**Poisson's ratio and mean nearest-neighbour distance of crystals of space group I-4m2**

The table below lists the Poisson's ratio and mean nearest-neighbour distance of 12 crystals of space group I-4m2, as calculated with MACE-MPA-0 in MACE.

| crystal | Poisson's ratio | mean nearest-neighbour distance (Å) |
|---|---|---|
| TaAl2Co | 0.373 | 2.724 |
| FeCoPd2 | 0.350 | 2.678 |
| Mg3Te2S | 0.344 | 2.668 |
| In2CuSbSe2 | 0.330 | 2.613 |
| MgHg4S5 | 0.356 | 2.562 |
| Ga2AgAsSe2 | 0.346 | 2.516 |
| Al3Ga4BiAs6 | 0.310 | 2.504 |
| AlGa4As4P | 0.282 | 2.455 |
| Al3As2P | 0.312 | 2.432 |
| Si2Ge | 0.260 | 2.392 |
| TiMnN | 0.166 | 2.017 |
| ThHfSi2O8 | 0.326 | 1.755 |

Crystals with a higher Poisson's ratio tend, on the whole, to have a larger mean nearest-neighbour distance as well. ThHfSi2O8 and AlGa4As4P illustrate that the relation is not strict: ThHfSi2O8 has the higher Poisson's ratio of the two (0.326 against 0.282), yet the smaller mean nearest-neighbour distance (1.755 Å against 2.455 Å). The same departure is seen for MgHg4S5 relative to Mg3Te2S: with 0.356 against 0.344, MgHg4S5 has the higher Poisson's ratio, and yet its mean nearest-neighbour distance (2.562 Å) is smaller than that of Mg3Te2S (2.668 Å). With 0.373, TaAl2Co shows the highest Poisson's ratio of the set, while TiMnN, with 0.166, shows the lowest. The Poisson's ratio hardly distinguishes In2CuSbSe2 (0.330) from ThHfSi2O8 (0.326), whereas the mean nearest-neighbour distance does, being 2.613 Å for the former and 1.755 Å for the latter.

These results do not indicate whether every crystal listed can be prepared. Some of them have not been made and exist only in calculations.